This table holds 6 crystals that contain phosphorus. For each one it gives the volume per atom, formation energy and minimum direct gap, as calculated with PBE+D3 in Quantum ESPRESSO. Not every crystal here may be possible to make. Calculations of this kind cannot tell, and some are known only on paper.

```json
[
  {"crystal": "GaBPN", "structure": "P-6m2", "volume per atom (Å³)": 15.6, "formation energy (eV/atom)": -0.100, "minimum direct gap (eV)": 0.9},
  {"crystal": "Na2AuP", "structure": "Cmcm", "volume per atom (Å³)": 21.1, "formation energy (eV/atom)": -0.440, "minimum direct gap (eV)": 0.3},
  {"crystal": "AlGaInP3", "structure": "P3m1", "volume per atom (Å³)": 22.2, "formation energy (eV/atom)": -0.420, "minimum direct gap (eV)": 1.1},
  {"crystal": "AlInP2", "structure": "R3m", "volume per atom (Å³)": 23.1, "formation energy (eV/atom)": -0.419, "minimum direct gap (eV)": 1.5},
  {"crystal": "K2AuP", "structure": "Cmcm", "volume per atom (Å³)": 27.9, "formation energy (eV/atom)": -0.446, "minimum direct gap (eV)": 0.9},
  {"crystal": "RbCaInP2", "structure": "P-4m2", "volume per atom (Å³)": 33.5, "formation energy (eV/atom)": -0.594, "minimum direct gap (eV)": 1.0}
]
```

As a rule, the volume per atom is smaller where the formation energy is higher. The rule does not always hold. Compare AlInP2 and Na2AuP: formation energy -0.419 eV/atom and -0.440 eV/atom, volume per atom 23.1 Å³ and 21.1 Å³. Here the crystal with the higher formation energy has the larger volume per atom, against the trend. The volume per atom ranges from 15.6 Å³ for GaBPN to 33.5 Å³ for RbCaInP2.